Computed minimum direct gap, effective electron mass and effective hole mass across crystals that contain bromine

For 8 crystals that contain bromine, minimum direct gap, effective electron mass and effective hole mass were computed with VASP at the r2SCAN+rVV10 level and are collected below. Geometry relaxation had been carried out with r2SCAN+D3(BJ) before these calculations. The mean atomic mass is not a calculated result but follows from the formula.

| crystal | structure | minimum direct gap (eV) | mean atomic mass (u) | electron mass (mₑ) | hole mass (mₑ) |
|---|---|---|---|---|---|
| Be4I5Br3 | P1 | 4.87 | 75.9 | 0.84 | 2.889 |
| SiBr4 | P2_1/c | 4.71 | 69.5 | 0.68 | 2.499 |
| SrCaBr4 | P4/nmm | 4.03 | 74.6 | 0.37 | 1.399 |
| K2CdBr2F2 | P4/mmm | 4.02 | 55.5 | 0.43 | 0.953 |
| SrSnBr4 | P4/nmm | 3.15 | 87.7 | 0.57 | 1.000 |
| SbSBr | Pnma | 2.09 | 77.9 | 0.41 | 0.738 |
| WAsBr | P6_3mc | 1.15 | 112.9 | 0.50 | 1.846 |
| BiBr | C2/m | 0.94 | 144.4 | 0.22 | 0.450 |

- Where the effective electron mass is larger, the effective hole mass is usually larger too.
- Compared with SrCaBr4, K2CdBr2F2 has a larger effective electron mass (0.43 mₑ versus 0.37 mₑ) and yet a smaller effective hole mass (0.953 mₑ versus 1.399 mₑ).
- With 0.84 mₑ, the effective electron mass of Be4I5Br3 is the largest in the set. At the other end, BiBr has 0.22 mₑ.